### Poisson's ratio and bulk modulus computed for crystals that contain lutetium

For 7 crystals that contain lutetium, the table gives the Poisson's ratio and bulk modulus as calculated in the unnamed code at the r2SCAN level.

| crystal | structure | Poisson's ratio | bulk modulus (GPa) |
|---|---|---|---|
| LuAl3 | Cu3Au type | 0.169 | 88.5 |
| LuAl2 | cubic Laves | 0.182 | 91.2 |
| Lu5Sn3 | P6_3/mcm | 0.211 | 73.0 |
| LuAl3O6 | R3 | 0.270 | 210.1 |
| LuAuSn | half-Heusler | 0.283 | 95.4 |
| NaLuRhSb | F-43m | 0.294 | 96.7 |
| Lu6AlGaO12 | R-3 | 0.309 | 175.7 |

The bulk modulus ranges from 73.0 GPa for Lu5Sn3 to 210.1 GPa for LuAl3O6. The Poisson's ratio and the bulk modulus tend to rise together: a higher Poisson's ratio usually comes with a higher bulk modulus.

The tendency does not hold for NaLuRhSb and LuAl3O6. Although NaLuRhSb has a higher Poisson's ratio (0.294 against 0.270), its bulk modulus of 96.7 GPa is lower than the 210.1 GPa of LuAl3O6. For the 4 entries that contain aluminium, the mean bulk modulus comes to 141.4 GPa. The other entries average 88.4 GPa.